This memo covers 9 crystals of space group R-3m that contain nickel. Their volume per atom and formation energy come from MACE-MPA-0 calculations run in MACE and are given in the table that follows.

| crystal | volume per atom (Å³) | formation energy (eV/atom) |
|---|---|---|
| Co4NiSi10 | 13.036 | -0.47 |
| Al4Ni | 14.876 | -0.18 |
| Zr2V3Ni | 16.067 | -0.10 |
| FeNi3 | 11.174 | -0.01 |
| NiCu | 11.367 | 0.02 |
| InFeCo4NiSb | 13.037 | 0.08 |
| NiAu | 14.754 | 0.19 |
| NiAg | 14.530 | 0.29 |
| NiCu5 | 14.334 | 0.42 |

In this table, volume per atom and formation energy show no clear relation to each other. The largest volume per atom in the table belongs to Zr2V3Ni, and the smallest volume per atom belongs to FeNi3. Co4NiSi10 and InFeCo4NiSb are close in volume per atom, at 13.036 Å³ and 13.037 Å³, while their formation energy differs noticeably: -0.47 eV/atom for Co4NiSi10, 0.08 eV/atom for InFeCo4NiSb. The series NiCu 11.367 Å³, NiAg 14.530 Å³, NiAu 14.754 Å³ replaces a single element by the next one down its group, and each replacement raises the volume per atom.